### Summary: elastic constant C33, elastic constant C13 and Debye temperature of crystals that contain germanium

The table lists the elastic constant C33, elastic constant C13 and Debye temperature of 6 crystals that contain germanium, which I calculated with MACE-MPA-0 in MACE 0.3.16.

| crystal | structure | C33 (GPa) | C13 (GPa) | elastic Debye temperature (K) |
|---|---|---|---|---|
| Ge5Sn7 | P3m1 | 82.24 | 30 | 177.5 |
| NdGaGe | P-6m2 | 127.69 | 40 | 299.0 |
| TiNb2GeC4 | P3m1 | 143.02 | 150 | 347.4 |
| VWSi2Ge2 | P4mm | 342.03 | 80 | 516.4 |
| VSiGe | P4mm | 304.83 | 85 | 548.0 |
| Si5GeSnC5 | P3m1 | 257.93 | 104 | 595.1 |

Broadly, the Debye temperature rises with the elastic constant C33 across the table, though not in every case. Compared with Si5GeSnC5, VWSi2Ge2 has a higher elastic constant C33 (342.03 GPa against 257.93 GPa) and still a Debye temperature that is lower (516.4 K against 595.1 K).